We used GPAW 26.7.0 with PBE to calculate the work function, density of states near the Fermi level and surface energy of 10 films with (0001) faces, and the table summarizes what came out.

| crystal | crystal structure | film | work function (eV) | DOS within 0.2 eV of the Fermi level (states/eV per atom) | surface energy (J/m²) |
|---|---|---|---|---|---|
| Tl(0001) | hcp | 13.9 Å | 3.447 | 0.5 | 0.31 |
| VAlBi(0001) | P3_112 | 4.8 Å | 3.931 | 0.8 | 0.49 |
| Al3Pd2(0001) | P-3m1 | 10.4 Å | 4.022 | 0.2 | 1.42 |
| WMo3(0001) | R-3m | 3.7 Å | 4.078 | 1.5 | 3.12 |
| Hf3Sb(0001) | P6_3/mmc | 10.3 Å | 4.078 | 0.8 | 1.11 |
| Fe2Ni(0001) | P-3m1 | 4.9 Å | 4.107 | 0.9 | 2.11 |
| CrW4(0001) | R-3m | 13.5 Å | 4.172 | 0.7 | 3.70 |
| Zr(0001) | hcp | 12.9 Å | 4.216 | 1.3 | 1.59 |
| Ta2NbCo9(0001) | P-3m1 | 6.3 Å | 4.927 | 1.8 | 2.74 |
| FeCo2(0001) | P-3m1 | 12.3 Å | 5.000 | 1.3 | 2.24 |

- At one end of the range sits Ta2NbCo9(0001), whose density of states near the Fermi level is 1.8 states/eV per atom, and at the other end sits Al3Pd2(0001), with 0.2 states/eV per atom.
- The density of states near the Fermi level and the work function broadly rise together: a higher density of states near the Fermi level usually comes with a larger work function.
- A counterexample is WMo3(0001), whose density of states near the Fermi level (1.5 states/eV per atom) is higher than that of CrW4(0001) (0.7 states/eV per atom) but whose work function (4.078 eV) is smaller than the value for CrW4(0001) (4.172 eV).